**Crystals that contain germanium: formation energy and density of states near the Fermi level**

For 16 crystals that contain germanium, I calculated the formation energy and density of states near the Fermi level with revTPSS, using VASP. The values are collected below.

```
crystal,structure,formation energy (eV/atom),DOS within 0.2 eV of the Fermi level (states/eV per atom)
CdGeN2,R-3m,0.7679,0.17
GeSn3Pb4,P2,0.2662,0.19
SiGe,NiAs type,0.2657,0.37
Si4GeSn3,P2,0.1411,0.04
Si4GeSn3,Cmm2,0.1409,0.04
Cd2Ge,antifluorite,0.1285,0.23
Si2GeC,Pmn2_1,0.1083,0.15
WGe2,P6_222,-0.0273,0.25
BeGeAs2,R3m,-0.1216,0.05
Sc2Ge2B,I4/mmm,-0.1496,0.57
SrCuAgGe2,I-4m2,-0.3563,0.30
Ni4Si3Ge,R3,-0.4539,0.34
CaGe2,Cmmm,-0.4679,0.40
ZrGeN2,P4/mmm,-0.6109,0.39
Ti2SiGe,C2/m,-0.6198,0.57
ZrTiSiGe,Pmmm,-0.6277,0.50
```

Crystals with a higher formation energy tend to have a lower density of states near the Fermi level, although the trend is not strict. An exception is SiGe: its formation energy (0.2657 eV/atom) is higher than that of BeGeAs2 (-0.1216 eV/atom), yet its density of states near the Fermi level (0.37 states/eV per atom) is higher than that of BeGeAs2 (0.05 states/eV per atom). A mean density of states near the Fermi level of 0.09 states/eV per atom is found for the 3 crystals that contain tin, compared with 0.33 states/eV per atom for the remainder.